Calculations with CP2K at the LDA level supply the lattice parameter a, band gap and formation energy of the 8 crystals with the zinc-blende structure assembled in the table.

| crystal | a (Å) | band gap (eV) | formation energy (eV/atom) |
|---|---|---|---|
| MgO | 4.554 | 3.3 | −2.6850 |
| BN | 3.583 | 4.5 | −1.6440 |
| SnO | 5.342 | 0.0 | −0.8409 |
| AlP | 5.429 | 1.5 | −0.6386 |
| AlAs | 5.631 | 1.5 | −0.5013 |
| AlSb | 6.100 | 1.2 | −0.1984 |
| InN | 4.964 | 0.0 | −0.1970 |
| SiSn | 5.916 | 0.6 | 0.1394 |

At one end of the range of formation energies stands SiSn with 0.1394 eV/atom, at the other MgO with −2.6850 eV/atom. On the whole, the lattice parameter a and the formation energy rise together: where the lattice parameter a is larger, the formation energy is usually higher too. A counterexample is provided by AlP, whose lattice parameter a is larger than that of InN (5.429 Å against 4.964 Å) while its formation energy is lower (−0.6386 eV/atom against −0.1970 eV/atom).